Density, mean nearest-neighbour distance and formation energy of crystals that contain selenium

The table lists the density, mean nearest-neighbour distance and formation energy of 17 crystals that contain selenium, calculated with rev-vdW-DF2 in VASP. Unlike the other columns, the mean atomic mass follows from the formula rather than from the calculations.

| crystal | structure | density (g/cm³) | mean nearest-neighbour distance (Å) | formation energy (eV/atom) | mean atomic mass (u) |
|---|---|---|---|---|---|
| CuSe | P6_3/mmc | 5.86 | 2.376 | −0.1091 | 71 |
| SnPbSeC | R3m | 6.69 | 2.465 | 0.5507 | 104 |
| ZnHgSe2 | P-3m1 | 6.73 | 2.578 | −0.2619 | 106 |
| TiTeSe2 | Pm | 6.02 | 2.604 | −0.7405 | 83 |
| Ge2Pb2Se3S3 | C2/m | 6.06 | 2.608 | −0.2486 | 89 |
| Mo5Te4Se6 | P3m1 | 7.26 | 2.621 | −0.2952 | 98 |
| Sn3Se2S4 | P3m1 | 4.92 | 2.635 | −0.4450 | 71 |
| VMoTe3Se | P3m1 | 7.04 | 2.654 | −0.3599 | 101 |
| WMo3Te5Se3 | P3m1 | 7.95 | 2.656 | −0.3564 | 112 |
| WMo3Te6Se2 | Pmm2 | 7.97 | 2.668 | −0.2991 | 116 |
| Ge2TeSe | Pmn2_1 | 5.59 | 2.669 | −0.1384 | 88 |
| GeSnSe2 | Cmc2_1 | 5.64 | 2.700 | −0.3429 | 87 |
| CdPbTeSe | P-6m2 | 5.67 | 2.817 | −0.2610 | 132 |
| Sb8Se9 | R-3m | 5.97 | 2.868 | −0.2403 | 99 |
| Bi2TeSe2 | C2/m | 7.54 | 2.957 | −0.3406 | 141 |
| Cd2Sn2Te3Se | Pmm2 | 6.63 | 2.995 | −0.3303 | 116 |
| Pb2TeSe | Pmmm | 8.09 | 3.121 | −0.4780 | 155 |

Pb2TeSe tops the table in density with 8.09 g/cm³. Sn3Se2S4 sits at the bottom with 4.92 g/cm³. The mean atomic mass and the density mostly increase together across the table. One exception is CdPbTeSe compared with Mo5Te4Se6. Its mean atomic mass is higher (132 u against 98 u), while its density is lower (5.67 g/cm³ against 7.26 g/cm³). With a volume per atom of 38.5 Å³ against 22.3 Å³, the atoms of CdPbTeSe take up more room than those of Mo5Te4Se6. This makes CdPbTeSe less dense despite its heavier atoms, since density is mean atomic mass over volume per atom. The 4 crystals that contain molybdenum have a mean density of 7.55 g/cm³, the others 6.26 g/cm³.